Volumes per atom across crystals that contain zinc

The table below covers 12 crystals that contain zinc. The volumes per atom in it were calculated with TPSS, using VASP. The mean atomic mass is set by the formula alone, and the calculations don't enter into it.

```
crystal               mean atomic mass (u)  volume per atom (Å³)
ZnAg3 (Cu3Au type)                    97.2                 16.28
Ba2ZnN2 (I4/mmm)                      73.6                 22.55
LiZnN (half-Heusler)                  28.8                  9.78
ZnCd5Se6 (R3)                         91.8                 28.48
Zn3CdHg2O6 (Cm)                       67.1                 14.53
ZnSiN2 (P3m1)                         30.4                 10.62
Zn3CdS4 (P-43m)                       54.6                 21.38
MgZn2S3 (P3m1)                        41.9                 20.88
HgZnTe2 (P3m1)                       130.3                 32.72
MgZn3O4 (I-42m)                       35.6                 12.08
TiZn (CsCl type)                      56.6                 14.89
Zn3Cd4Se7 (Imm2)                      85.6                 26.63
```

If you sort by mean atomic mass, you'll see that the volume per atom mostly goes up along with it, so a higher mean atomic mass tends to come with a larger volume per atom. If you compare ZnAg3 with Ba2ZnN2, it goes against the trend. ZnAg3 has the higher mean atomic mass (97.2 u against 73.6 u), and still its volume per atom (16.28 Å³) is smaller than that of Ba2ZnN2 (22.55 Å³). The volume per atom spans from 9.78 Å³ for LiZnN up to 32.72 Å³ for HgZnTe2. Take the 3 crystals that contain nitrogen. Their mean volume per atom is 14.32 Å³. For the remaining crystals it's 20.87 Å³.